Calculations with PBEsol in GPAW 26.7.0 yield the work function and net spin moment per atom for 16 films that contain cobalt. These values make up the table.

| crystal | crystal structure | film | work function (eV) | net moment per atom (μB) |
|---|---|---|---|---|
| FeCo(001) | – | 8 Å, Fe at the surface | 4.97 | 2.2 |
| MnFeCoNi(110) | Pmm2 | 4.0 Å | 4.67 | 2.2 |
| Mn2CoNi(110) | P4/mmm | 4.0 Å | 4.70 | 2.1 |
| MnCo3(001) | – | 8 Å, Mn at the surface | 5.13 | 1.8 |
| AlFe3Co2(110) | P4/mmm | 7.9 Å | 4.87 | 1.8 |
| FeCoNi(100) | I4mm | 4.9 Å | 4.57 | 1.7 |
| FeCoPt2(110) | Pmmm | 4.3 Å | 5.28 | 1.5 |
| Co3Ni(110) | P4/mmm | 6.9 Å | 4.83 | 1.5 |
| Co3NiPd2(100) | – | 8 Å, Ni at the surface | 4.49 | 1.2 |
| CoAg(10-10) | R-3m | 4.6 Å | 4.65 | 0.9 |
| Co2Ru3(111) | – | 11 Å, Co at the surface | 4.89 | 0.7 |
| Sr3Co2O5(001) | – | 13 Å, Co at the surface | 5.57 | 0.6 |
| CoSi(110) | CsCl type | 11.7 Å | 4.92 | 0.2 |
| CoS2(001) | Pa-3 | 10.8 Å | 4.84 | 0.0 |
| HfCoIrSi2(110) | Cmme | 7.1 Å | 4.78 | 0.0 |
| ZrCo2Sn(110) | Heusler | 4.4 Å | 3.76 | 0.0 |

Similar work functions need not mean similar net spin moments per atom. For Co3Ni(110) and HfCoIrSi2(110) the work function is 4.83 eV and 4.78 eV, while the net spin moment per atom is 1.5 μB and 0.0 μB. No clear trend links the net spin moment per atom to the work function here.